### Formation energy and elastic constant C44 computed for crystals that contain nitrogen

Below are the formation energy and elastic constant C44 of 14 crystals that contain nitrogen. The calculations used PET-OMat-S+D3(BJ) as implemented in UPET.

| crystal | structure | formation energy (eV/atom) | C44 (GPa) |
|---|---|---|---|
| HfSi5N8 | I-4 | -1.172 | 119.9 |
| ZnSiN2 | R3m | -0.631 | 76.9 |
| AlGa2In3N6 | P3m1 | -0.395 | 57.5 |
| Zr3Si3N8 | R-3m | -1.135 | 52.2 |
| Sr3NCl3 | Pm-3m | -2.004 | 21.5 |
| YInN2 | I4_1/amd | -0.908 | 108.8 |
| ZnGeN2 | R3m | -0.158 | 69.2 |
| ZrSi5N8 | I-4 | -1.145 | 114.8 |
| AlN | rock salt | -1.451 | 281.2 |
| Ge3N4 | I-43d | -0.166 | 141.2 |
| Y2GaN3 | R3 | -1.230 | 63.0 |
| Al2B2AsPN2 | P-6m2 | -0.310 | 6.4 |
| V3In3N8 | P-6 | -0.236 | 16.1 |
| Si3N4 | P6_3/m | -1.278 | 94.5 |

Of all entries, AlN has the highest elastic constant C44 (281.2 GPa) and Al2B2AsPN2 the lowest elastic constant C44 (6.4 GPa). In this table the formation energy and the elastic constant C44 show no clear relation.